Calculated lattice parameter a, density of states near the Fermi level and density of crystals of space group Pm-3m that contain oxygen

For this exercise we take 11 crystals of space group Pm-3m that contain oxygen and tabulate their lattice parameter a, density of states near the Fermi level and density, values that were calculated with r2SCAN using the unnamed code. Only the mean atomic mass does not stem from the calculations, since the formula already determines it.

| crystal | a (Å) | DOS within 0.2 eV of the Fermi level (states/eV per atom) | mean atomic mass (u) | density (g/cm³) |
|---|---|---|---|---|
| Ca3GaO | 4.77 | 0.659 | 41.19 | 3.1 |
| Sr3ZnO | 5.16 | 0.869 | 68.85 | 4.2 |
| Ba3MgO | 5.59 | 0.899 | 90.46 | 4.3 |
| Sr3GaO | 5.12 | 0.893 | 69.72 | 4.3 |
| Sc3CuO | 4.32 | 0.968 | 42.88 | 4.4 |
| Sc3GaO | 4.34 | 0.590 | 44.12 | 4.5 |
| Y3GaO | 4.69 | 0.553 | 70.49 | 5.7 |
| La3GaO | 5.01 | 0.600 | 100.49 | 6.6 |
| SbO | 4.63 | 0.215 | 68.88 | 6.9 |
| Cd3HgO4 | 4.75 | 0.105 | 75.23 | 9.3 |
| Hf4O | 4.49 | 0.645 | 145.99 | 13.4 |

- The density of states near the Fermi level ranges from 0.105 states/eV per atom for Cd3HgO4 up to 0.968 states/eV per atom for Sc3CuO.
- If we order the crystals by density of states near the Fermi level, the density mostly decreases along the list, so a higher density of states near the Fermi level tends to come with a lower density.
- Sc3CuO and Ca3GaO go against this tendency. Sc3CuO has the higher density of states near the Fermi level (0.968 states/eV per atom against 0.659 states/eV per atom), yet its density is higher: 4.4 g/cm³ against 3.1 g/cm³.
- The series Sc3GaO 0.590 states/eV per atom, Y3GaO 0.553 states/eV per atom, La3GaO 0.600 states/eV per atom replaces a single element by the next one down its group, yet the density of states near the Fermi level rises at some steps and falls at others.